**Change in volume per atom, substitution energy and distance to the site's neighbours of point defects in crystals that contain oxygen**

Each row of the table is one of 12 point defects in crystals that contain oxygen. The columns give the change in volume per atom, substitution energy and distance to the site's neighbours from PET-OMat-S+D3(BJ) calculations. UPET was used for all of them.

| crystal | crystal structure | defect | change in volume (%) | substitution energy (eV) | mean distance to neighbours (Å) |
|---|---|---|---|---|---|
| MgZn2O3 | Cm | Al-doped, cell of 36 atoms | -0.54 | -2.93 | 1.8052 |
| SiO2 | P4_2/mnm | Se-doped, cell of 24 atoms | 5.77 | 8.52 | 1.9663 |
| SrTiO3 | cubic perovskite | Zr-doped, cell of 35 atoms | 2.65 | -0.43 | 2.0562 |
| ZrO2 | P4_2/nmc | Sb-doped, cell of 24 atoms | 0.81 | 7.23 | 2.0882 |
| LaGaO3 | R-3c | Cd-doped, cell of 30 atoms | 4.22 | 4.07 | 2.2024 |
| ZnO | zinc blende | Hg-doped, cell of 32 atoms | 2.45 | 2.72 | 2.2546 |
| MgZnH4O4 | C2/m | Sb-doped, cell of 40 atoms | 4.27 | 5.97 | 2.3099 |
| LiTaO3 | R3c | Na-doped, cell of 40 atoms | 2.09 | 0.76 | 2.3168 |
| Bi2BrClO2 | P4mm | Cd-doped, cell of 24 atoms | -0.26 | 1.22 | 2.3739 |
| LuYO3 | P3m1 | Ba-doped, +1% biaxial strain in the (0001) plane, cell of 30 atoms | 3.69 | 5.20 | 2.5270 |
| K3GaO3 | C2/m | Rb-doped, cell of 28 atoms | 1.09 | 0.27 | 2.8569 |
| La2SeO2 | P-3m1 | S-doped, cell of 30 atoms | -0.78 | -0.47 | 3.0637 |

The substitution energy and the change in volume per atom tend to go together. A higher substitution energy mostly comes with a larger change in volume per atom. An exception appears with Sb-doped ZrO2 and Zr-doped SrTiO3. Of the two, Sb-doped ZrO2 has the higher substitution energy: 7.23 eV versus -0.43 eV. Its change in volume per atom, however, is smaller: 0.81 % versus 2.65 %. Of all crystals in the table, Se-doped SiO2 has the highest substitution energy, at 8.52 eV. The lowest substitution energy belongs to Al-doped MgZn2O3, at -2.93 eV.